### Crystals that contain rubidium: Poisson's ratio, shear modulus and bulk modulus

For 17 crystals that contain rubidium, Poisson's ratio, shear modulus and bulk modulus were calculated with MACE-MPA-0, using MACE. The results are tabulated below. Calculations like these say nothing about synthesis. Some of the crystals listed exist only on paper.

```
crystal       structure  Poisson's ratio  shear modulus (GPa)  bulk modulus (GPa)
RbF            P6_3/mmc             0.40                    5                24.4
Rb8SiGeO8            P1             0.40                    7                32.7
Rb3KSn2I12           P1             0.38                    2                 8.4
Rb2Pd3Te4          Fddd             0.36                    6                18.2
CsRbAgAsCl6       F-43m             0.35                    8                24.1
RbF           CsCl type             0.35                   12                35.9
RbNaO2             Pmmn             0.32                   13                31.9
CsRbTl2Bi4O8         C2             0.32                    6                14.1
Rb3KSeS4            R3m             0.30                    6                13.1
CsRbNa4B2O6        Pmm2             0.30                   20                43.3
RbYHf2O6         P4/mmm             0.28                   85               166.1
RbCaYTe3           Cmcm             0.28                    7                14.5
Rb2SnBr6          Fm-3m             0.26                    5                 8.9
RbBiSe2            R-3m             0.26                   17                30.2
RbLaSn2O6        P4/mmm             0.25                   84               141.4
CsRbPtCl6         F-43m             0.24                    6                 9.3
Rb2TaNbO6         Fm-3m             0.23                  113               168.7
```

At the top of the shear modulus range is Rb2TaNbO6 with 113 GPa. At the bottom is Rb3KSn2I12 with 2 GPa. Crystals with a higher bulk modulus mostly have a higher shear modulus as well. RbF (P6_3/mmc) and CsRbTl2Bi4O8 go against this tendency. RbF (P6_3/mmc) has the higher bulk modulus (24.4 GPa against 14.1 GPa), yet its shear modulus is lower: 5 GPa against 6 GPa. Averaged over the 7 crystals that contain oxygen, shear modulus is 47 GPa. Over the remaining crystals it is 7 GPa.